Below are the volume per atom, formation energy and density of 12 crystals that contain silicon, as calculated using MACE-MPA-0 in MACE. The mean atomic mass is not a calculated result: it follows directly from the chemical formula.

| crystal | volume per atom (Å³) | formation energy (eV/atom) | density (g/cm³) | mean atomic mass (u) |
|---|---|---|---|---|
| InPt5Si (P4/mmm) | 16.19 | -0.5489 | 16.39 | 159.8 |
| Zr2Pt2Si3Ge (Pm) | 16.59 | -0.6440 | 9.13 | 91.2 |
| LaRhSi (P2_13) | 22.32 | -0.9897 | 6.69 | 90.0 |
| Pd3PtSi3Ge (Pm) | 15.23 | -0.5627 | 9.15 | 83.9 |
| BaNi2SiGe (I4mm) | 20.38 | -0.4824 | 5.79 | 71.1 |
| Si3Ge4Sn (P-4m2) | 23.33 | 0.0618 | 4.39 | 61.7 |
| NiPtSi4 (R-3m) | 15.00 | -0.3530 | 6.76 | 61.0 |
| Co3PdSi3Ge (R3) | 11.93 | -0.4216 | 7.65 | 55.0 |
| NiSi (P6_3/mmc) | 15.48 | -0.0522 | 4.65 | 43.4 |
| FeSi2 (P4/mmm) | 12.65 | -0.3899 | 4.90 | 37.3 |
| Sc2ZnSiO6 (P-6m2) | 11.46 | -2.7899 | 4.05 | 27.9 |
| Li2CdSiO4 (Pmn2_1) | 11.62 | -2.3235 | 3.90 | 27.3 |

Of the crystals listed, Si3Ge4Sn has the largest volume per atom (23.33 Å³) and Sc2ZnSiO6 the smallest (11.46 Å³). Crystals whose volume per atom is larger mostly show a higher mean atomic mass as well. Compare Si3Ge4Sn with InPt5Si: volume per atom 23.33 Å³ against 16.19 Å³, mean atomic mass 61.7 u against 159.8 u. Here the larger volume per atom comes with a lower mean atomic mass, contrary to the tendency.